Crystals that contain antimony compared by volume per atom and density

Using Quantum ESPRESSO 7.5 and the PBEsol method, we computed the volume per atom and density for 9 crystals that contain antimony, and the table gathers them in one place. The mean atomic mass was not computed in the calculations but derived from the formula.

```
crystal            volume per atom (Å³)  mean atomic mass (u)  density (g/cm³)
SbAsO4 (I4_1/a)                    12.1                    43            5.982
CoSb (NiAs type)                   16.3                    90            9.227
Sb2O3 (Pccn)                       16.5                    58            5.883
GaBSbAs (P3m1)                     19.4                    69            5.926
Ga3SbAsP (Imm2)                    23.6                    73            5.121
Li2PbBiSb (P4mm)                   27.8                   110            6.599
GaIn3Sb2As2 (Cm)                   29.8                   101            5.630
Al4GaInSb6 (P3m1)                  29.9                    85            4.741
Na4Sb3Br3 (Cm)                     33.3                    70            3.471
```

The highest density belongs to CoSb (9.227 g/cm³), while Na4Sb3Br3 has the lowest (3.471 g/cm³). Crystals with a higher density tend to have a smaller volume per atom. The tendency does not hold everywhere. Compared with Sb2O3, Li2PbBiSb has a higher density (6.599 g/cm³ against 5.883 g/cm³) but a larger volume per atom (27.8 Å³ against 16.5 Å³). Why is Li2PbBiSb denser than Sb2O3 despite its larger volume per atom? The difference in average atomic mass, 110 u against 58 u, accounts for it fully.